Sheets that contain germanium: mean nearest-neighbour distance and ionisation energy

The table lists the mean nearest-neighbour distance and ionisation energy of 17 sheets that contain germanium, calculated with LDA in CP2K 2026.2.

\begin{tabular}{lrrr}
\hline
crystal & form & mean nearest-neighbour distance (Å) & ionisation energy (eV) \\
\hline
GeSnPI & single layer & 2.5993 & 5.4 \\
CrGeTe3 & 2 layers & 2.5649 & 5.2 \\
GeAsSe & 2 layers & 2.3743 & 5.6 \\
GeSn2S6 & single layer & 2.4355 & 6.7 \\
GeC & single layer & 1.8283 & 4.7 \\
Ge2Sb2Se5 & 2 layers & 2.7610 & 4.9 \\
Ge4TeSe3 & single layer & 2.5346 & 4.3 \\
GeSn3TeSe4S3 & single layer & 2.5562 & 6.0 \\
GeSiC2 & single layer & 1.7786 & 5.0 \\
GeSnSe4 & single layer & 2.5732 & 5.8 \\
Ge8Te5Se3 & single layer & 2.6049 & 4.3 \\
GeSn3Se8 & single layer & 2.6096 & 6.0 \\
GeO & single layer & 2.0511 & 5.6 \\
TiGeO3 & single layer & 1.9074 & 5.8 \\
GeBi2Te4 & single layer & 2.9941 & 5.3 \\
Ge3Sb2O9 & 2 layers & 1.7598 & 5.7 \\
Ge6Te5S & single layer & 2.6011 & 4.3 \\
\hline
\end{tabular}

For GeSn3TeSe4S3 and Ge6Te5S, mean nearest-neighbour distance agrees closely (2.5562 Å against 2.6011 Å), but ionisation energy does not (6.0 eV against 4.3 eV). No correlation between mean nearest-neighbour distance and ionisation energy can be identified from these values.